**Values of density, shortest interatomic distance and c/a ratio calculated for elemental crystals**

Listed below are the density, shortest interatomic distance and c/a ratio of 17 elemental crystals, as calculated with PBEsol using the unnamed code.

| crystal | structure | density (g/cm³) | shortest distance (Å) | c/a |
|---|---|---|---|---|
| Al | P6_3/mmc | 2.76 | 2.829 | 3.31 |
| Pd | P6_3/mmc | 12.12 | 2.734 | 3.30 |
| B | R-3m | 2.51 | 1.667 | 2.56 |
| P | R-3m | 3.43 | 2.311 | 2.55 |
| Sc | P6_222 | 3.15 | 3.119 | 2.51 |
| Cd | hcp | 8.87 | 2.946 | 1.90 |
| Tl | hcp | 11.86 | 3.408 | 1.60 |
| Gd | hcp | 8.33 | 3.517 | 1.60 |
| Ti | hcp | 4.75 | 2.843 | 1.58 |
| Os | hcp | 22.74 | 2.669 | 1.58 |
| Ru | hcp | 12.60 | 2.632 | 1.58 |
| Be | hcp | 1.91 | 2.203 | 1.57 |
| Y | hcp | 4.71 | 3.482 | 1.55 |
| S | P3_221 | 2.22 | 2.064 | 0.58 |
| Ge | I4/mmm | 4.98 | 2.448 | 0.58 |
| Ge | I4_1/amd | 6.57 | 2.653 | 0.55 |
| Sn | I4_1/amd | 7.34 | 3.022 | 0.54 |

- With 3.31, Al has the largest c/a ratio of all crystals in the table, whereas the c/a ratio of Sn is smallest, at 0.54.
- The shortest interatomic distance does not follow the c/a ratio in any clear way for these crystals.
- Comparable values of the c/a ratio are obtained for Gd and Be (1.60 and 1.57). Their shortest interatomic distances, however, are clearly different: 3.517 Å for Gd and 2.203 Å for Be.